Computed Fermi velocity and mean nearest-neighbour distance for crystals that contain titanium

The following table presents calculated values of the Fermi velocity and mean nearest-neighbour distance for 21 crystals that contain titanium. The calculations were performed in VASP 6.6.1 with TPSS. The present calculations say nothing about whether each crystal can be synthesised, and certain of them exist only on paper.

```
crystal               mean Fermi velocity (×10⁵ m/s)  mean nearest-neighbour distance (Å)
TiPt3 (Cu3Au type)                             2.621                                 2.78
TiTaC2 (P4/mmm)                                6.941                                 2.20
TiTaIrMo (F-43m)                               4.786                                 2.73
TiAl3 (Cu3Au type)                             5.094                                 2.80
TiIr3 (Cu3Au type)                             4.726                                 2.73
TiH2 (fluorite)                                1.941                                 1.91
TiGe (P6_3/mmc)                                3.443                                 2.51
TiRu (CsCl type)                               7.258                                 2.65
TiN (zinc blende)                              5.102                                 1.99
TiAl2Mo (Pmmm)                                 4.056                                 2.71
TiNi3 (Cu3Au type)                             1.899                                 2.53
TiP (rock salt)                                5.133                                 2.49
CeTi (R-3m)                                    2.335                                 3.08
TiAlPtW (P4mm)                                 3.461                                 2.69
TiH (P4_2/mmc)                                 2.596                                 1.86
TiAg (P4/nmm)                                  4.012                                 2.84
TiCu3 (Cu3Au type)                             2.377                                 2.65
TiAlPtRu (P4mm)                                3.371                                 2.64
TiSi (Cmmm)                                    4.401                                 2.63
Ti2Ni (antifluorite)                           1.918                                 2.51
TiAg3 (Cu3Au type)                             2.456                                 2.91
```

Of the crystals in the table, CeTi has the largest mean nearest-neighbour distance (3.08 Å) and TiH the smallest (1.86 Å). The Fermi velocity does not appear to follow the mean nearest-neighbour distance in any consistent way across this set of crystals. In mean nearest-neighbour distance, TiP and Ti2Ni are almost equal, at 2.49 Å and 2.51 Å. In Fermi velocity, by contrast, they differ distinctly, at 5.133 ×10⁵ m/s and 1.918 ×10⁵ m/s.